Data set of band gap, electronic permittivity and density for crystals that contain sulfur

The band gap, electronic permittivity and density given here for 6 crystals that contain sulfur were obtained by calculation, using PBEsol as implemented in Quantum ESPRESSO.

```
crystal	structure	band gap (eV)	electronic relative permittivity	density (g/cm³)
K3NaS2O8	P-3m1	5.55	2.38	2.732
MgS	wurtzite	3.31	4.14	2.078
Li4SeS	P4/mmm	2.80	4.20	2.361
Zn2BeS3	P3m1	2.74	5.83	3.731
Cs2S	P6_3/mmc	2.22	4.54	4.580
TiSeS	I2_12_12_1	0.97	8.68	3.437
```

- There is a tendency, with some exceptions, for the density to be lower in crystals where the band gap is larger.
- Not every pair follows the trend. K3NaS2O8, whose band gap is larger than that of MgS (5.55 eV versus 3.31 eV), has a density of 2.732 g/cm³, which is higher than the 2.078 g/cm³ found for MgS.
- Cs2S has the highest density in this set, 4.580 g/cm³, while MgS has the lowest, 2.078 g/cm³.